### Calculated maximum gap near the Fermi level, maximum shift of a host atom and outward shift of the neighbours of aluminium vacancies in crystals that contain nitrogen

Calculated with r2SCAN in VASP, the maximum gap near the Fermi level, maximum shift of a host atom and outward shift of the neighbours of 14 aluminium vacancies in crystals that contain nitrogen are set out below.

```
crystal     crystal structure                                      defect  max. gap near the Fermi level (eV)  max. shift of a host atom (Å)  mean outward shift of neighbours (Å)
Al6PN5                     Cm  Al vacancy (site 1 of 6), cell of 35 atoms                                1.02                            2.5                                 0.036
Sc2AlInN4               P-4m2                Al vacancy, cell of 31 atoms                                1.19                            0.5                                 0.471
Al3Ga2InN6                 Cm  Al vacancy (site 2 of 3), cell of 35 atoms                                1.35                            0.3                                 0.231
ScAl3Ga4N8                 Pm  Al vacancy (site 3 of 3), cell of 31 atoms                                0.96                            0.3                                 0.261
AlGaInN3                 P3m1                Al vacancy, cell of 23 atoms                                0.35                            0.3                                 0.294
Al2Ga3N5                  R3m  Al vacancy (site 2 of 2), cell of 39 atoms                                0.79                            0.3                                 0.241
GaAl3N4                  P3m1  Al vacancy (site 3 of 3), cell of 31 atoms                                1.60                            0.3                                 0.221
YSc2AlN4                 P2/m                Al vacancy, cell of 31 atoms                                0.98                            0.3                                 0.235
Al5GaN6                  P3m1  Al vacancy (site 1 of 5), cell of 47 atoms                                1.93                            0.2                                 0.209
GaAlN2                   P3m1  Al vacancy (site 1 of 2), cell of 31 atoms                                1.32                            0.2                                 0.218
Al5InN6                    R3  Al vacancy (site 2 of 3), cell of 23 atoms                                1.76                            0.2                                 0.211
AlN               zinc blende                Al vacancy, cell of 53 atoms                                2.08                            0.2                                 0.204
AlBN2                     R3m                Al vacancy, cell of 27 atoms                                2.27                            0.2                                 0.030
Al4InN5                  R-3m  Al vacancy (site 2 of 2), cell of 39 atoms                                2.97                            0.1                                 0.089
```

The maximum gap near the Fermi level ranges from 0.35 eV for the Al vacancy in AlGaInN3 to 2.97 eV for the Al vacancy in Al4InN5. There is a general tendency for a larger maximum gap near the Fermi level to be accompanied by a smaller outward shift of the neighbours. The tendency does not hold for the Al vacancy in GaAl3N4 and the Al vacancy in Al6PN5. Here the crystal with the larger maximum gap near the Fermi level, the Al vacancy in GaAl3N4 (1.60 eV against 1.02 eV), has the larger outward shift of the neighbours (0.221 Å against 0.036 Å).